Summary of basal-plane Drude plasma energy and Poisson's ratio for crystals of two elements

Calculated values of basal-plane Drude plasma energy and Poisson's ratio are given below for 9 crystals of two elements. All calculations used PBEsol and were run in VASP 6.6.1.

```
crystal            basal-plane Drude plasma energy (eV)  Poisson's ratio
SrAl4 (I4/mmm)                                      5.0             0.32
Nb2W3 (R-3m)                                        7.0             0.33
AlNi (WC type)                                      4.9             0.29
CdPt (P4/mmm)                                       6.6             0.35
PtRu2 (CdI2 type)                                   9.0             0.27
Li3In2 (R-3m)                                       5.8             0.22
Ta3Nb2 (I4/mmm)                                     8.8             0.37
CuRh (P4/mmm)                                       7.2             0.37
CuRu3 (P4/mmm)                                      7.8             0.29
```

In this table there is no clear relationship between basal-plane Drude plasma energy and Poisson's ratio.